We use the unnamed code with r2SCAN to calculate the volume per atom, Fermi velocity and formation energy of 7 crystals that contain titanium. The table shows the results.

| crystal | volume per atom (Å³) | mean Fermi velocity (×10⁵ m/s) | formation energy (eV/atom) |
|---|---|---|---|
| MgTiTlAg (F-43m) | 19.154 | 3.03 | 0.0576 |
| TiNbMo2 (C2/m) | 16.264 | 4.71 | -0.0672 |
| TiAl (R-3m) | 16.613 | 2.99 | -0.2034 |
| TiInP2 (P4/mmm) | 18.472 | 5.10 | -0.4610 |
| TiSi (NiAs type) | 14.840 | 5.30 | -0.4967 |
| TiNbPtRu (P4mm) | 15.548 | 3.78 | -0.6619 |
| TiMoCN (R3m) | 9.997 | 5.44 | -0.8642 |

The highest Fermi velocity we find is that of TiMoCN, 5.44 ×10⁵ m/s, and the lowest Fermi velocity is that of TiAl, 2.99 ×10⁵ m/s. Crystals with a higher Fermi velocity tend to have a smaller volume per atom. Compared with TiNbPtRu, TiInP2 goes against the trend. It has a higher Fermi velocity, 5.10 ×10⁵ m/s instead of 3.78 ×10⁵ m/s, and still its volume per atom of 18.472 Å³ is larger than the 15.548 Å³ of TiNbPtRu. These calculations cannot tell whether every crystal here can actually be made. Some exist only on paper.